Table of minimum optical phonon frequency, density and maximum zone-centre phonon frequency without LO shift for crystals of space group C2/m

PET-MAD-S 1.6 calculations in UPET supplied the minimum optical phonon frequency, density and maximum zone-centre phonon frequency without LO shift of the 7 crystals of space group C2/m in the following table. Only the mean atomic mass is not a computed value. It is given by the formula of each crystal.

```
crystal    min. optical phonon at Γ (cm⁻¹)  density (g/cm³)  max. phonon at Γ, no LO shift (cm⁻¹)  mean atomic mass (u)
BaZrSb6                                -62              6.2                                   185                 119.9
Li3In2Bi2                               27              6.6                                   368                  95.5
La5AsN4                                 24              6.8                                   403                  82.5
TaMoN2                                  93             12.1                                   561                  76.2
In2S3                                  -60              4.5                                   361                  65.2
InCuF4                                  13              5.0                                   485                  42.4
YSc2AlN4                                29              4.7                                   675                  32.7
```

TaMoN2 shows the highest minimum optical phonon frequency in the table (93 cm⁻¹), BaZrSb6 the lowest (-62 cm⁻¹). Sorting the table by minimum optical phonon frequency shows the maximum zone-centre phonon frequency without LO shift increasing for the most part.

An exception is Li3In2Bi2: its minimum optical phonon frequency is higher than that of InCuF4 (27 cm⁻¹ against 13 cm⁻¹), yet its maximum zone-centre phonon frequency without LO shift is lower (368 cm⁻¹ against 485 cm⁻¹). Dividing the table by whether the crystals contain nitrogen gives a mean minimum optical phonon frequency of 49 cm⁻¹ for the 3 that do and -20 cm⁻¹ for those that do not.

In the phonon table, imaginary frequencies are recorded as negative values. Where such a value occurs, the structure is not stable in the form given.